**Volume per atom and Debye temperature of crystals that contain magnesium, calculated values**

Calculated volume per atom and Debye temperature of 7 crystals that contain magnesium are collected in the table. All values were obtained with r2SCAN+D3(BJ)-ATM in the unnamed plane-wave code.

```
crystal        structure  volume per atom (Å³)  elastic Debye temperature (K)
MgZn3Cd2O6          P31m                13.072                            333
MgZnAl4O8          F-43m                 9.368                            809
Mg3ZnSn2O8          R-3m                11.241                            531
Mg3Zn2CdSe3S3       P31m                23.407                            275
Mg2Zn3CdO6          P31m                12.344                            404
MgCdSeS             P3m1                25.404                            234
Mg2SeS             P-4m2                24.123                            305
```

Where the volume per atom is larger, the Debye temperature is usually lower. Compared with Mg3Zn2CdSe3S3, Mg2SeS has a larger volume per atom (24.123 Å³ against 23.407 Å³) but a higher Debye temperature (305 K against 275 K), contrary to the trend. The highest Debye temperature in the set belongs to MgZnAl4O8, at 809 K, while MgCdSeS has the lowest Debye temperature, at 234 K. The mean Debye temperature is 271 K among the 3 crystals that contain sulfur and 519 K among the rest.